# Data set: band gap and effective electron mass of sheets that contain sulfur

Each row of the table corresponds to one of 9 sheets that contain sulfur and gives its band gap and effective electron mass. The values were calculated with LDA using CP2K. The geometries come from an earlier relaxation with PBE+D3(BJ) and were kept as they were for the present calculations.

| crystal | form | band gap (eV) | electron mass (mₑ) |
|---|---|---|---|
| InS | 5 layers | 1.183 | 0.292 |
| Mo3Se2S4 | single layer | 1.739 | 0.528 |
| In6TeSe4S | single layer | 1.393 | 0.174 |
| Ga3Se2S | single layer | 1.946 | 0.172 |
| ZnGa2S4 | 2 layers | 0.811 | 0.165 |
| MoS2 | 3 layers | 0.959 | 0.733 |
| InBi2SbTe4S2 | 2 layers | 0.469 | 0.128 |
| ZrSn2S6 | single layer | 0.759 | 0.566 |
| Ga2In4Se5S | single layer | 1.443 | 0.178 |

Among the crystals listed, the largest band gap belongs to Ga3Se2S (1.946 eV) and the smallest band gap to InBi2SbTe4S2 (0.469 eV). The effective electron masses do not follow the band gaps in any clear way across this set. Averaged over the 4 crystals that contain selenium, the band gap is 1.630 eV. For the remaining crystals the mean is 0.836 eV.